For 6 crystals of three elements, the maximum atomic spin moments were calculated with GPAW 26.7.0 at the TASK level and are given in the table. The geometries were taken from earlier relaxations with rev-vdW-DF2. The mean atomic mass given in the table is obtained from the formula, not from the calculations.

\begin{tabular}{lrr}
\hline
crystal & max. spin moment of an atom (μB) & mean atomic mass (u) \\
\hline
CrSnTe3 (R-3) & 3.315 & 110.70 \\
CrGeTe3 (R-3) & 3.299 & 101.49 \\
CrSiTe3 (R-3) & 3.305 & 92.58 \\
Co3BrCl5 (Cm) & 2.633 & 48.22 \\
Ni3BrCl5 (Cm) & 1.642 & 48.14 \\
MnPS3 (C2/m) & 4.418 & 36.42 \\
\hline
\end{tabular}

The values show no clear connection between maximum atomic spin moment and mean atomic mass. The maximum atomic spin moment ranges from 1.642 μB for Ni3BrCl5 to 4.418 μB for MnPS3.